This table holds calculated values, not measured ones: the minimum direct gaps of 7 crystals that contain oxygen, obtained with PBEsol+D3(BJ) in GPAW. All structures come from an earlier relaxation with r2SCAN. The column for mean atomic mass needs no calculation. It follows from the formula of each crystal.

```
crystal,structure,mean atomic mass (u),minimum direct gap (eV)
Mg3ZnO4,P-6m2,25,2.69
MgSb2O6,P4_2/mnm,40,1.42
ZnCu2O4,I4_1/amd,37,0.45
MgZnO2,P3m1,30,1.72
CaZn2CdO4,P3m1,43,0.80
ZnAl2O4,spinel,26,4.00
MgAl2O4,spinel,20,5.32
```

As a tendency, the mean atomic mass falls as the minimum direct gap rises in this table. MgSb2O6 and ZnCu2O4 go against this: with 1.42 eV against 0.45 eV, MgSb2O6 has the larger minimum direct gap, while its mean atomic mass (40 u) is higher than that of ZnCu2O4 (37 u). The largest minimum direct gap in the table belongs to MgAl2O4, at 5.32 eV, and the smallest to ZnCu2O4, at 0.45 eV.